Elastic constant C12, band gap, volume per atom and elastic constant C13 of crystals that contain nitrogen

For 8 crystals that contain nitrogen, we calculated the elastic constant C12, band gap, volume per atom and elastic constant C13 with PBEsol as implemented in VASP 6.6.1.

| crystal | C12 (GPa) | band gap (eV) | volume per atom (Å³) | C13 (GPa) |
|---|---|---|---|---|
| WMo3N4 (P-3m1) | 234.75 | 0.0 | 9.836 | 231 |
| Mn3N (P-6m2) | 191.41 | 0.0 | 8.950 | 178 |
| Zr2CN4 (P-3m1) | 147.20 | 2.0 | 12.365 | 116 |
| YAl2InN4 (P3m1) | 94.66 | 1.3 | 13.437 | 108 |
| YSc5N6 (P4/mmm) | 94.43 | 0.0 | 11.763 | 100 |
| B3P2N (P3m1) | 121.54 | 0.7 | 9.706 | 66 |
| Sr2HN (R-3m) | 26.58 | 1.7 | 19.265 | 20 |
| Li4IN (R-3m) | 29.65 | 1.6 | 15.249 | 16 |

On the whole, the elastic constant C13 and the elastic constant C12 rise together, with a higher elastic constant C13 mostly matching a higher elastic constant C12. A departure from this pattern appears for YAl2InN4 and B3P2N. The elastic constant C13 is higher for YAl2InN4 (108 GPa) than for B3P2N (66 GPa), yet the elastic constant C12 is lower for YAl2InN4 (94.66 GPa) than for B3P2N (121.54 GPa). The elastic constant C13 is highest for WMo3N4 and lowest for Li4IN.